For 17 crystals with the cubic perovskite structure, the minimum direct gaps were calculated with LDA using FLEUR MaX-R8.1. The values are given below. Prior to these calculations, the geometries were relaxed using another method, r2SCAN. The column with the mean atomic mass is derived from the formula, not from the calculated results.

| crystal | mean atomic mass (u) | minimum direct gap (eV) |
|---|---|---|
| PbTiO3 | 61 | 1.575 |
| BaZrO3 | 55 | 3.306 |
| KGeI3 | 98 | 0.425 |
| LaAlO3 | 43 | 3.535 |
| HfGeO3 | 60 | 1.797 |
| KPbBr3 | 97 | 1.501 |
| NaCaBr3 | 61 | 3.178 |
| AlBiO3 | 57 | 1.912 |
| CsCaBr3 | 83 | 4.321 |
| CsPbBr3 | 116 | 1.517 |
| BaSnO3 | 61 | 1.145 |
| KCdF3 | 42 | 4.578 |
| CsGeCl3 | 62 | 0.773 |
| BaTiO3 | 47 | 1.824 |
| SrSnO3 | 51 | 2.061 |
| CsSnBr3 | 98 | 0.398 |
| KNbO3 | 36 | 2.142 |

Of all entries, KCdF3 has the largest minimum direct gap, at 4.578 eV, while CsSnBr3 has the smallest minimum direct gap, at 0.398 eV. Where a crystal has a larger minimum direct gap than another, its mean atomic mass is in most cases lower. A counterexample is given by CsCaBr3 and BaTiO3. Although CsCaBr3 has the larger minimum direct gap (4.321 eV against 1.824 eV), a higher mean atomic mass is obtained for it (83 u against 47 u). The mean minimum direct gap is 0.998 eV for the 3 crystals that contain germanium and 2.357 eV for all others in the table.